Crystals of space group Pc that contain oxygen: density, lattice parameter a and band gap

Collected below are 8 crystals of space group Pc that contain oxygen and their density, lattice parameter a and band gap, each value the result of an LDA calculation in VASP.

```
crystal,density (g/cm³),a (Å),band gap (eV)
LuTaO4,10.09,5.087,3.60
HfGeO4,8.62,4.804,3.82
TaAlO4,7.89,4.730,3.14
HfTiO4,7.71,4.891,2.86
ScTaO4,7.65,4.965,2.94
SrCaZnWO6,6.72,5.451,2.98
ZrTiO4,5.30,4.916,2.92
SnSiO4,3.83,5.461,2.67
```

LuTaO4 tops the list for density with 10.09 g/cm³, while SnSiO4 comes last with 3.83 g/cm³. By and large, the larger the band gap, the higher the density.

SrCaZnWO6 and HfTiO4 go against this tendency. SrCaZnWO6 has the larger band gap (2.98 eV against 2.86 eV), yet its density is lower than that of HfTiO4: 6.72 g/cm³ compared with 7.71 g/cm³. Split the table in two. The 3 crystals that contain tantalum average 8.54 g/cm³ in density, the remainder 6.44 g/cm³.